Notes on formation energy, effective hole mass and band gap in crystals of space group R-3

Calculated formation energy, effective hole mass and band gap for 10 crystals of space group R-3 (PBEsol, VASP 6.6.1).

| crystal | formation energy (eV/atom) | hole mass (mₑ) | band gap (eV) |
|---|---|---|---|
| TiZnI6 | −0.79 | 0.334 | 0.381 |
| Lu2CdSiO6 | −2.80 | 1.981 | 3.112 |
| AlGaS3 | −0.83 | 0.607 | 1.631 |
| MnZnO3 | −1.68 | 2.097 | 1.468 |
| AgPS2 | −0.15 | 2.221 | 1.466 |
| VAuO3 | −1.44 | 1.612 | 0.437 |
| Li2MoGeO6 | −2.01 | 1.914 | 2.382 |
| LaTaSn2O6 | −2.38 | 0.666 | 2.306 |
| WTeO6 | −1.56 | 4.517 | 1.851 |
| Li16Nb2P8O | −0.82 | 1.181 | 1.777 |

The largest band gap in the table is that of Lu2CdSiO6 (3.112 eV), the smallest that of TiZnI6 (0.381 eV). Most crystals with a larger band gap have a lower formation energy, but the trend is not strict.

Li16Nb2P8O goes against this: its band gap is larger than that of MnZnO3 (1.777 eV against 1.468 eV), yet its formation energy of −0.82 eV/atom is higher than the −1.68 eV/atom of MnZnO3. The 7 crystals that contain oxygen have a mean band gap of 1.905 eV, the others one of 1.159 eV. MnZnO3 and AgPS2 have nearly the same band gap (1.468 eV and 1.466 eV) but clearly different formation energies (−1.68 eV/atom and −0.15 eV/atom).